**Ionisation energy, electron affinity and band gap: results for films that contain sulfur**

This table covers 10 films that contain sulfur. Listed are ionisation energy, electron affinity and band gap, calculated at the r2SCAN+D4 level with VASP 6.6.1. All structures had been relaxed with r2SCAN before these calculations.

| crystal | crystal structure | film | ionisation energy (eV) | electron affinity (eV) | band gap (eV) |
|---|---|---|---|---|---|
| MgCdS2(11-20) | R3m | 8.1 Å | 6.5 | 3.64 | 2.9 |
| ZnS(110) | zinc blende | 11.4 Å | 6.3 | 3.39 | 2.9 |
| SrSO3(010) | P2_1/m | 10.5 Å | 6.0 | 1.49 | 4.5 |
| ZnCd2SeS2(100) | I-4m2 | 6.1 Å | 5.8 | 3.89 | 1.9 |
| HgS(10-10) | wurtzite | 10.8 Å | 5.7 | 5.04 | 0.7 |
| NaHS(001) | P2_1/m | 11.6 Å | 5.5 | 1.50 | 4.0 |
| MgS2(11-20) | R-3m | 7.9 Å | 5.4 | 3.84 | 1.6 |
| Hg2TeS(11-20) | R3m | 8.8 Å | 5.4 | 4.40 | 1.0 |
| KAgSb2S4(100) | C2 | 17.1 Å | 5.1 | 3.62 | 1.5 |
| LaSO(110) | Cmce | 10.7 Å | 3.8 | 1.60 | 2.2 |

The table shows a tendency for electron affinity to be smaller where band gap is larger. An exception: ZnCd2SeS2(100) has a band gap of 1.9 eV against 1.5 eV for KAgSb2S4(100), so the larger value, but an electron affinity of 3.89 eV against 3.62 eV, which is larger. Band gap is largest for SrSO3(010) (4.5 eV) and smallest for HgS(10-10) (0.7 eV).